Results on density of states near the Fermi level, volume per atom and density for crystals that contain hafnium

For 8 crystals that contain hafnium, the density of states near the Fermi level, volume per atom and density have been calculated with PBE, using GPAW. The results are collected in the table below.

| crystal | DOS within 0.2 eV of the Fermi level (states/eV per atom) | volume per atom (Å³) | density (g/cm³) |
|---|---|---|---|
| Hf2TiC2N (P-3m1) | 0.184 | 11.6 | 10.55 |
| ZrHfN2 (P-6m2) | 0.281 | 11.9 | 10.37 |
| Hf4CN3 (Pmmm) | 0.285 | 12.0 | 13.29 |
| Hf2TaC3 (Immm) | 0.231 | 12.1 | 13.13 |
| HfTiN (Pmn2_1) | 0.466 | 14.0 | 9.47 |
| HfTiSi3Ge (C2) | 0.351 | 15.8 | 6.73 |
| HfGa2 (P6/mmm) | 0.373 | 17.7 | 9.97 |
| Hf2Pd (I4/mmm) | 0.652 | 19.6 | 13.06 |

The table shows a tendency for volume per atom and density of states near the Fermi level to increase together, though not without exceptions. The comparison of Hf2TaC3 with ZrHfN2 runs against this tendency. Although the volume per atom of Hf2TaC3 is larger, at 12.1 Å³ compared with 11.9 Å³, its density of states near the Fermi level of 0.231 states/eV per atom is lower than the 0.281 states/eV per atom of ZrHfN2. The 3 crystals that contain carbon have a mean density of states near the Fermi level of 0.233 states/eV per atom, compared with 0.425 states/eV per atom for the others.